Phosphorus-doped crystals that contain germanium and their calculated distance to the site's neighbours, change in volume per atom and maximum gap near the Fermi level

Listed in this table are 9 phosphorus-doped crystals that contain germanium, together with their distance to the site's neighbours, change in volume per atom and maximum gap near the Fermi level. All values were calculated with GFN1-xTB using tblite 0.8.0.

| crystal | crystal structure | defect | mean distance to neighbours (Å) | change in volume (%) | max. gap near the Fermi level (eV) |
|---|---|---|---|---|---|
| Si7Ge3 | R3m | P-doped, cell of 30 atoms | 2.4073 | -1.54 | 0.379 |
| Si3Ge6Sn | Cm | P-doped, cell of 30 atoms | 2.4299 | -0.78 | 0.204 |
| Si2GeC3 | P3m1 | P-doped, cell of 24 atoms | 1.9058 | -0.41 | 0.863 |
| SiGe5C6 | P31m | P-doped, cell of 36 atoms | 2.2904 | 4.53 | 1.673 |
| SiGe | wurtzite | P-doped, cell of 48 atoms | 2.4019 | -0.93 | 0.494 |
| GeC7 | P-43m | P-doped, cell of 64 atoms | 1.7374 | -0.43 | 4.208 |
| Si4Ge5Sn | Imm2 | P-doped, cell of 30 atoms | 2.4045 | -1.67 | 0.266 |
| Ge | P4_32_12 | P-doped, cell of 24 atoms | 2.5134 | -0.24 | 0.359 |
| Si3Ge | P3m1 | P-doped, −1.5% biaxial strain in the (0001) plane, cell of 36 atoms | 2.3699 | -0.33 | 0.312 |

The maximum gap near the Fermi level generally decreases as the distance to the site's neighbours increases. Where the distance to the site's neighbours is larger, the maximum gap near the Fermi level is for the most part smaller. The tendency does not hold for P-doped Si7Ge3 and P-doped Si3Ge. With a distance to the site's neighbours of 2.4073 Å, P-doped Si7Ge3 lies above P-doped Si3Ge at 2.3699 Å, yet the maximum gap near the Fermi level of P-doped Si7Ge3 is larger, with 0.379 eV against 0.312 eV. P-doped Ge and P-doped Si4Ge5Sn also run counter to the general trend: with 2.5134 Å against 2.4045 Å, P-doped Ge has the larger distance to the site's neighbours, while its maximum gap near the Fermi level (0.359 eV) is larger than that of P-doped Si4Ge5Sn (0.266 eV). The maximum gap near the Fermi level ranges from 0.204 eV for P-doped Si3Ge6Sn to 4.208 eV for P-doped GeC7. Taking separately the 3 crystals that contain carbon, one obtains a mean maximum gap near the Fermi level of 2.248 eV. The remaining crystals give 0.336 eV.